## Computed distance to the site's neighbours and change in volume per atom of selected point defects in crystals that contain lanthanum

The following table gives calculated distance to the site's neighbours and change in volume per atom for 16 point defects in crystals that contain lanthanum. The calculations used MACE-MPA-0+D3(BJ) and were carried out with MACE 0.3.16.

```
crystal     crystal structure                      defect  mean distance to neighbours (Å)  change in volume (%)
KLaO2                    R-3m   Y-doped, cell of 28 atoms                             2.35                  -1.9
La2Lu2Y2O9               P3m1   F-doped, cell of 45 atoms                             2.35                   0.2
LaY2AlO6                   R3                     8.33% N                             2.24                   0.9
La2O3                   P-3m1   H-doped, cell of 45 atoms                             2.44                  -0.4
La3YO6                     Cm                     16.7% N                             2.33                   2.1
RbLaTiO4                 I4mm   N-doped, cell of 35 atoms                             1.76                   0.7
Ba2LaNbO6                C2/m   P-doped, cell of 40 atoms                             2.39                   2.8
LaLuO3                   P3m1                    16.7% Hf                             2.15                  -0.1
LaYTa2O8                   P2  Nb-doped, cell of 24 atoms                             2.06                  -0.1
LaYAl2O6                  R32  Cd-doped, cell of 40 atoms                             2.17                   4.9
KLaTi2O6               P4/mmm                    8.33% Cl                             2.36                   5.3
La3FeO6                    R3   P-doped, cell of 30 atoms                             2.88                   5.3
Cs2NaLaCl6              Fm-3m  Br-doped, cell of 30 atoms                             2.87                   0.8
La3Au3Bi4               I-43d  Ni-doped, cell of 40 atoms                             2.90                  -1.0
LaBr3                  P6_3/m   I-doped, cell of 24 atoms                             3.56                   1.5
LaCuBi2Se5               P3m1  Cl-doped, cell of 36 atoms                             2.85                  -0.1
```

The change in volume per atom does not follow the distance to the site's neighbours in any evident way within this set. A similar distance to the site's neighbours does not imply a similar change in volume per atom: Y-doped KLaO2 (2.35 Å, -1.9 %) and KLaTi2O6 with 8.33% Cl (2.36 Å, 5.3 %) are an example.